# Worked example: work function, net spin moment per atom and density of states near the Fermi level of films that contain cobalt

The following table contains calculated values of work function, net spin moment per atom and density of states near the Fermi level for 9 films that contain cobalt. The calculations were carried out in VASP with LDA. The crystal structures used here had been relaxed beforehand with a different method, PBEsol.

```
crystal             crystal structure                    film  work function (eV)  net moment per atom (μB)  DOS within 0.2 eV of the Fermi level (states/eV per atom)
Al2Co(11-20)                CdI2 type                   6.9 Å               4.335                      0.22                                                       0.91
MnAlCo2(110)                  Heusler                   9.9 Å               5.017                      1.00                                                       1.03
CoNi(11-20)                   WC type                   8.6 Å               4.865                      1.19                                                       1.47
CoRu(0001)                          –  9 Å, Co at the surface               5.000                      0.71                                                       1.37
Co2C(100)                        Pnnm                  10.8 Å               4.980                      0.18                                                       1.01
Co3Ni3Pd2Pt(11-20)                  –  8 Å, Pt at the surface               5.193                      0.95                                                       1.38
CrCo2Si(110)                  Heusler                   7.9 Å               5.043                      0.62                                                       1.17
Al2CoAg(110)                   P4/mmm                   8.1 Å               4.963                      0.00                                                       0.50
CoCu(11-20)                      R-3m                   8.6 Å               4.825                      0.78                                                       1.12
```

In general, the net spin moment per atom tends to be larger where the density of states near the Fermi level is higher. This is a tendency, not a strict rule. An exception to this tendency is formed by CoRu(0001) and MnAlCo2(110). The density of states near the Fermi level of CoRu(0001) is higher (1.37 states/eV per atom against 1.03 states/eV per atom), yet its net spin moment per atom (0.71 μB) is smaller than that of MnAlCo2(110) (1.00 μB).